Each of the 13 films with (100) faces in the table has its surface energy, density of states near the Fermi level and mean nearest-neighbour distance from a calculation with PBE, run in GPAW.

| crystal | crystal structure | film | surface energy (J/m²) | DOS within 0.2 eV of the Fermi level (states/eV per atom) | mean nearest-neighbour distance (Å) |
|---|---|---|---|---|---|
| Ni2WMo2(100) | C2/m | 15.9 Å | 2.754 | 0.871 | 2.575 |
| HfCo2Si2(100) | I4/mmm | 7.5 Å | 2.565 | 0.992 | 2.344 |
| VReSi4(100) | C2/m | 15.4 Å | 2.319 | 0.448 | 2.537 |
| YSi(100) | Cmcm | 6.4 Å | 1.609 | 0.986 | 2.686 |
| TiAg(100) | P4/nmm | 7.3 Å | 1.587 | 0.990 | 2.780 |
| ScBN2(100) | C2/m | 10.1 Å | 1.558 | 0.152 | 1.647 |
| WO2(100) | rutile | 7.5 Å | 1.547 | 0.370 | 1.948 |
| CoPdAs(100) | Pnma | 13.0 Å | 1.367 | 0.640 | 2.389 |
| PdIrGe(100) | P4/nmm | 7.8 Å | 1.357 | 0.692 | 2.478 |
| LaRhSi3(100) | I4mm | 6.4 Å | 1.135 | 0.429 | 2.545 |
| Li2Ag5(100) | C2/m | 9.7 Å | 0.734 | 0.308 | 2.802 |
| Pd2SiGe(100) | Pmma | 9.8 Å | 0.615 | 0.244 | 2.491 |
| CrGeTe2(100) | Pnnm | 13.6 Å | 0.301 | 0.265 | 2.808 |

As a rule, though not without exceptions, a higher density of states near the Fermi level goes with a higher surface energy in this table. The tendency does not hold for LaRhSi3(100) and ScBN2(100). The density of states near the Fermi level of LaRhSi3(100) is higher (0.429 states/eV per atom against 0.152 states/eV per atom), but its surface energy is lower (1.135 J/m² against 1.558 J/m²). TiAg(100) and Ni2WMo2(100) also break the trend. The density of states near the Fermi level of TiAg(100) is higher (0.990 states/eV per atom vs. 0.871 states/eV per atom), but its surface energy is lower (1.587 J/m² vs. 2.754 J/m²). The density of states near the Fermi level ranges from 0.152 states/eV per atom for ScBN2(100) to 0.992 states/eV per atom for HfCo2Si2(100).